**Poisson's ratio, elastic constant C11, transverse speed of sound and shear modulus of crystals of three elements**

The table lists the Poisson's ratio, elastic constant C11, transverse speed of sound and shear modulus of 14 crystals of three elements. All values were calculated with SevenNet-0 in SevenNet 0.13.0.

```
crystal                    Poisson's ratio  C11 (GPa)  transverse speed of sound (km/s)  shear modulus (GPa)
Co4NiSi10 (R-3m)                    0.4542      181.3                              1.72                   14
Al3CuPt (P3m1)                      0.3983      166.5                              1.95                   27
ZrTaSe2 (P-6m2)                     0.3401       95.6                              1.90                   28
RbZnF3 (cubic perovskite)           0.2980      104.2                              2.57                   31
Hf2CN4 (P-3m1)                      0.4062      214.6                              1.97                   32
TiCo2Ag (P-6m2)                     0.3815      179.8                              2.10                   36
TaCdO3 (cubic perovskite)           0.3763      304.7                              2.31                   47
NbNi6Mo (P-6m2)                     0.3767      296.6                              2.46                   56
Co3NiPd4 (R-3m)                     0.3427      252.2                              2.38                   58
Ba3Zr2O7 (I4/mmm)                   0.2696      228.3                              3.28                   63
AlInO3 (R3c)                        0.2840      325.5                              3.69                   81
HfVN2 (P-6m2)                       0.3502      358.7                              2.85                   85
Zr2HfN3 (P-3m1)                     0.3373      392.5                              3.25                   98
Zr2CN (P4/mmm)                      0.2782      393.2                              4.29                  125
```

As a rule of thumb, a higher shear modulus comes with a higher elastic constant C11 in this table. Some crystals do not follow it. RbZnF3 is an exception. Its shear modulus is higher than that of Co4NiSi10 (31 GPa against 14 GPa). Yet its elastic constant C11 is lower: 104.2 GPa against 181.3 GPa. Zr2CN has the highest elastic constant C11 in the table, 393.2 GPa. ZrTaSe2 has the lowest elastic constant C11, 95.6 GPa. 4 crystals in the table contain nitrogen. Their mean elastic constant C11 is 339.8 GPa, against 213.5 GPa for the rest.